Calculations with r2SCAN, run in the unnamed code, provide the formation energy and volume per atom of the 9 crystals of three elements in the table below. We take the mean atomic mass from the chemical formula. No calculation is needed for it.

| crystal | structure | formation energy (eV/atom) | volume per atom (Å³) | mean atomic mass (u) |
|---|---|---|---|---|
| SiGeO4 | P6_3 | -2.3464 | 16.45 | 27 |
| Hf3CN2 | I4/mmm | -1.6932 | 11.90 | 96 |
| Nb4SeS3 | P-6m2 | -0.9946 | 16.24 | 68 |
| LiCuS | P-42m | -0.8369 | 14.27 | 34 |
| AlInPt5 | P4/mmm | -0.5417 | 16.26 | 160 |
| CaZn3Ga | I4mm | -0.3317 | 18.66 | 61 |
| Li2In2Ag | R3m | -0.2831 | 19.02 | 70 |
| LiCd2P2 | I4/mmm | -0.0529 | 21.04 | 59 |
| Au8GePb3 | P-4m2 | 0.0338 | 21.16 | 189 |

The lowest formation energy belongs to SiGeO4 (-2.3464 eV/atom), the highest formation energy to Au8GePb3 (0.0338 eV/atom). As a rule, the formation energy is higher where the volume per atom is larger. SiGeO4 runs against this tendency: its volume per atom is larger than that of LiCuS (16.45 Å³ against 14.27 Å³), yet its formation energy is lower (-2.3464 eV/atom against -0.8369 eV/atom). SiGeO4 and AlInPt5 have nearly the same volume per atom (16.45 Å³ and 16.26 Å³) but clearly different formation energies (-2.3464 eV/atom and -0.5417 eV/atom).